## Band gaps of crystals of space group P6_3mc

The following table gives the band gaps of 15 crystals of space group P6_3mc. The values are results of r2SCAN calculations carried out in Quantum ESPRESSO. No relaxation was performed at this stage. The structures had already been relaxed with PBEsol. Mean atomic masses were obtained from the formulae rather than computed.

| crystal | band gap (eV) | mean atomic mass (u) |
|---|---|---|
| TiSiC2 | 1.28 | 25.0 |
| VAlC2 | 0.71 | 25.5 |
| NbAlC2 | 0.44 | 36.0 |
| MoSiC2 | 0.00 | 37.0 |
| ZnS | 2.77 | 48.7 |
| MoC | 0.00 | 54.0 |
| MoN | 0.00 | 55.0 |
| HfSiC2 | 1.22 | 57.6 |
| TaAlC2 | 0.75 | 58.0 |
| TaSiC2 | 0.00 | 58.3 |
| Cd4HgS5 | 0.90 | 81.1 |
| TaC | 0.00 | 96.5 |
| WN | 0.00 | 98.9 |
| CsHgBr3 | 1.96 | 114.6 |
| HgS | 0.00 | 116.3 |

- Moving down the group, the band gap rises at some steps and falls at others (VAlC2 0.71 eV, NbAlC2 0.44 eV, TaAlC2 0.75 eV).
- Between band gap and mean atomic mass the table reveals no consistent trend.
- A mean band gap of 0.00 eV is found for the 3 crystals that contain molybdenum, and of 0.84 eV for the rest.